# Densities of states near the Fermi level for a set of crystals that contain zinc

Calculations with LAK in VASP provided the densities of states near the Fermi level of the 19 crystals that contain zinc in the table. Prior to these calculations, the crystal structures were relaxed with PBEsol. The mean atomic mass in the table is determined by the composition alone and is not an output of the calculations.

| crystal | structure | DOS within 0.2 eV of the Fermi level (states/eV per atom) | mean atomic mass (u) |
|---|---|---|---|
| ZnCd3Te4 | Cmmm | 0.14 | 114.13 |
| EuZn2BiP | P3m1 | 0.15 | 104.53 |
| Zn3Au | P-6m2 | 0.21 | 98.28 |
| ZnFeTe2 | P-3m1 | 0.22 | 94.11 |
| ZnSn3O4 | Cmmm | 0.25 | 60.69 |
| LaZn5 | P6/mmm | 0.33 | 77.63 |
| Zn4OsN4 | P-43m | 0.34 | 56.42 |
| SrZn5 | P6/mmm | 0.36 | 69.09 |
| Mn3ZnC | Pm-3m | 0.45 | 48.44 |
| TiZn2Pd | Heusler | 0.46 | 71.26 |
| ZnCo3C | Pm-3m | 0.46 | 50.84 |
| Mn3Zn4Fe | P4/mmm | 0.50 | 60.27 |
| Mn3Zn4Cu | Cmmm | 0.53 | 61.23 |
| ZnNiW6 | Pm-3 | 0.70 | 153.39 |
| Hf3Zn2Au | P-3m1 | 0.86 | 143.87 |
| Ti6ZnNi | Pm-3 | 1.12 | 51.41 |
| Zr6ZnNi | Pm-3 | 1.14 | 83.93 |
| Nb6ZnNi | Pm-3 | 1.33 | 85.19 |
| ErZnPb | half-Heusler | 1.56 | 146.61 |

In this set of crystals, the density of states near the Fermi level does not follow the mean atomic mass in any clear way. Among the listed crystals, the density of states near the Fermi level is highest for ErZnPb (1.56 states/eV per atom) and lowest for ZnCd3Te4 (0.14 states/eV per atom).